Data for crystals of two elements: density of states near the Fermi level and Fermi velocity

This table holds calculated density of states near the Fermi level and Fermi velocity for 12 crystals of two elements. I ran the calculations in FLEUR at the WC level. Before the calculations, the crystal structures had been relaxed with PBEsol. The column with the mean atomic mass is taken from the formula, not from the calculations.

| crystal | structure | DOS within 0.2 eV of the Fermi level (states/eV per atom) | mean atomic mass (u) | mean Fermi velocity (×10⁵ m/s) |
|---|---|---|---|---|
| CuPt | I4_1/amd | 0.80 | 129 | 2.9 |
| Ti3Al | Cu3Au type | 0.94 | 43 | 2.4 |
| LiZn | Fd-3m | 0.30 | 36 | 10.1 |
| LaI | NiAs type | 0.56 | 133 | 3.9 |
| AlTe | rock salt | 0.43 | 77 | 10.2 |
| BeNi | CsCl type | 0.47 | 34 | 4.6 |
| LaS | rock salt | 0.56 | 85 | 7.1 |
| ZnAg3 | Cu3Au type | 0.27 | 97 | 11.7 |
| Al3Cu | P-3m1 | 0.33 | 36 | 10.0 |
| CuPt | Amm2 | 0.83 | 129 | 4.5 |
| CaTl | CsCl type | 0.47 | 122 | 9.3 |
| ZrAl | Cmcm | 0.78 | 59 | 3.7 |

The density of states near the Fermi level and the Fermi velocity tend to move in opposite directions, with some exceptions. I note CuPt (Amm2) and ZrAl as one departure from the rule. The density of states near the Fermi level of CuPt (Amm2) (0.83 states/eV per atom) is higher than that of ZrAl (0.78 states/eV per atom), and still its Fermi velocity, 4.5 ×10⁵ m/s, is higher than 3.7 ×10⁵ m/s. Of the crystals listed, ZnAg3 has the highest Fermi velocity (11.7 ×10⁵ m/s) and Ti3Al the lowest Fermi velocity (2.4 ×10⁵ m/s).